The table below covers 9 crystals that contain sulfur. The mean nearest-neighbour distance, density and band gap in it were calculated with PBE, using VASP.

```
crystal              mean nearest-neighbour distance (Å)  density (g/cm³)  band gap (eV)
Hg4TeSeS2 (R3m)                                    2.653             7.35            0.0
Sn7Se5S2 (R-3m)                                    2.988             5.67            0.0
Ge2Sn2TeSeS2 (Pmm2)                                2.728             5.23            0.0
ScNbS3 (R-3)                                       2.523             3.91            0.0
Ag4SO (P-43m)                                      2.135             5.98            0.7
Zn2Cd2SeS3 (Pm)                                    2.444             4.61            0.9
Zn4CdSe4S (Imm2)                                   2.454             4.99            1.1
MgAl2In2CdS8 (Imm2)                                2.485             3.74            1.9
Cs2Na2TeS (P2_1/m)                                 3.176             3.61            2.0
```

If you sort by density, the band gap mostly goes down, so a higher density tends to come with a smaller band gap. Against the trend, Ag4SO has a higher density than ScNbS3, 5.98 g/cm³ against 3.91 g/cm³, and a band gap that is larger, 0.7 eV against 0.0 eV. For density, the two ends are Hg4TeSeS2 at 7.35 g/cm³ and Cs2Na2TeS at 3.61 g/cm³. For the density, the 5 crystals that contain selenium give a mean of 5.57 g/cm³, and all the others a mean of 4.31 g/cm³. Whether all of these crystals can be made is a separate question that calculations of this kind do not answer, since some exist only on paper.